All values in the table are calculated. They cover the formation energy, mean nearest-neighbour distance and density of states near the Fermi level of 11 crystals that contain niobium and come from PBE runs in GPAW.

| crystal | formation energy (eV/atom) | mean nearest-neighbour distance (Å) | DOS within 0.2 eV of the Fermi level (states/eV per atom) |
|---|---|---|---|
| SrCaTiNbO6 (F-43m) | -2.96 | 2.148 | 0.21 |
| Nb2C (CdI2 type) | -0.57 | 2.194 | 0.46 |
| Nb4W3Mo (Pm) | -0.06 | 2.771 | 0.65 |
| NbAlAgRu (F-43m) | -0.10 | 2.750 | 1.03 |
| TaNbAsP (Cm) | -0.81 | 2.558 | 0.16 |
| HfNbO4 (P-4m2) | -2.85 | 2.059 | 0.66 |
| NbWO4 (I-4m2) | -2.16 | 2.001 | 0.25 |
| Nb6AlSb (Pm-3) | -0.24 | 2.656 | 1.39 |
| NbAlC2 (P4/mmm) | -0.08 | 2.192 | 0.25 |
| Nb3WSi4 (Pm) | -0.41 | 2.539 | 0.61 |
| Ti2TaNbSi4 (Pmmm) | -0.40 | 2.584 | 0.54 |

The formation energy generally follows the mean nearest-neighbour distance: where one is larger, the other is usually higher. Not every pair fits. TaNbAsP has a mean nearest-neighbour distance of 2.558 Å and NbAlC2 one of 2.192 Å, yet the formation energy of TaNbAsP (-0.81 eV/atom) is lower than that of NbAlC2 (-0.08 eV/atom).